### Calculated volume per atom and density of crystals that contain oxygen

This table holds calculated volume per atom and density for 18 crystals that contain oxygen. The method was PBE, and the program was VASP.

| crystal | structure | volume per atom (Å³) | density (g/cm³) |
|---|---|---|---|
| HfO2 | P4mm | 11.0 | 10.55 |
| InBiO | P4/mmm | 21.4 | 8.80 |
| SnBi2O4 | spinel | 18.5 | 7.70 |
| Cd3O2 | I4/mmm | 16.7 | 7.34 |
| La2NbO3 | R-3m | 15.9 | 7.29 |
| La5O | P6/mmm | 28.2 | 6.97 |
| Pr4O | Pm-3m | 27.7 | 6.96 |
| In2O | P4/mmm | 20.2 | 6.72 |
| Te2O | Pn-3m | 23.5 | 6.38 |
| Zn4O | Fd-3m | 14.9 | 6.17 |
| Zn3SnO3 | P1 | 14.3 | 6.04 |
| SrGeO3 | cubic perovskite | 11.5 | 6.01 |
| Ge2TeO4 | P-4m2 | 15.2 | 5.28 |
| Mg2Ti3O3 | P4/mmm | 12.4 | 4.02 |
| Be2SeO2 | P3m1 | 11.0 | 3.90 |
| Sr2AlO | Pmm2 | 25.1 | 3.62 |
| Na5ZrO2 | P-4m2 | 24.2 | 2.04 |
| Mg7O | I-43m | 23.3 | 1.66 |

The density gives no useful guide to the volume per atom for these crystals. Density is the mean atomic mass divided by the volume per atom. With mass in u and volume in Å³, multiplying by 1.6605 gives g/cm³.